**Calculated gap between filled and empty levels, maximum atomic spin moment and defect formation energy of hydrogen interstitials**

We calculated the gap between filled and empty levels, maximum atomic spin moment and defect formation energy of 6 hydrogen interstitials with PBEsol, using VASP, and collected the results in the table below.

```
crystal,crystal structure,defect,gap between filled and empty levels (eV),max. spin moment of an atom (μB),defect formation energy (eV)
AlInCu2O4,C2/m,"H interstitial, −0.5% biaxial strain in the (001) plane, cell of 33 atoms",0.0,0.20,0.69
GaAlN2,Cm,"H interstitial, −1% biaxial strain in the (11-20) plane, cell of 33 atoms",0.0,0.25,3.18
YAlO3,R32,"H interstitial, cell of 41 atoms",0.2,0.27,2.00
NiP2O6,P-31m,"H interstitial, cell of 28 atoms",0.0,1.46,0.70
MgNiO2,R-3m,"H interstitial, cell of 29 atoms",0.4,1.52,1.38
Cr2O3,R-3c,"H interstitial, cell of 41 atoms",0.3,2.92,1.66
```

On the whole, the maximum atomic spin moment and the gap between filled and empty levels rise together, though not in every case. The H interstitial in NiP2O6 and the H interstitial in YAlO3 go against this. The H interstitial in NiP2O6 has the larger maximum atomic spin moment (1.46 μB against 0.27 μB), yet its gap between filled and empty levels is smaller (0.0 eV against 0.2 eV). Averaged over the 3 crystals that contain aluminium, the gap between filled and empty levels is 0.1 eV. For the others it is 0.2 eV. We consider neutral defects only. Atoms removed or added are exchanged with the pure elements.